## Films that contain selenium and their mean nearest-neighbour distance and band gap

Calculations with SCAN in VASP gave the mean nearest-neighbour distance and band gap of 6 films that contain selenium. The table shows the results.

| crystal | crystal structure | film | mean nearest-neighbour distance (Å) | band gap (eV) |
|---|---|---|---|---|
| PbSe(001) | rock salt | 18.5 Å | 2.9053 | 1.041 |
| Mg2PbSe3(001) | – | 9 Å, Mg at the surface | 2.8432 | 0.823 |
| Ge2TeSe(11-20) | R3m | 8.2 Å | 2.6351 | 0.817 |
| Ge2PbSe3(001) | – | 9 Å, Ge at the surface | 2.8267 | 0.725 |
| SnSe(001) | rock salt | 12.0 Å | 2.7303 | 0.675 |
| Sn2PbSe3(001) | – | 9 Å, Sn at the surface | 2.9354 | 0.366 |

Of all crystals here, PbSe(001) has the largest band gap, with 1.041 eV. At the other end is Sn2PbSe3(001), with 0.366 eV. In this set, the band gap does not follow the mean nearest-neighbour distance in any clear way.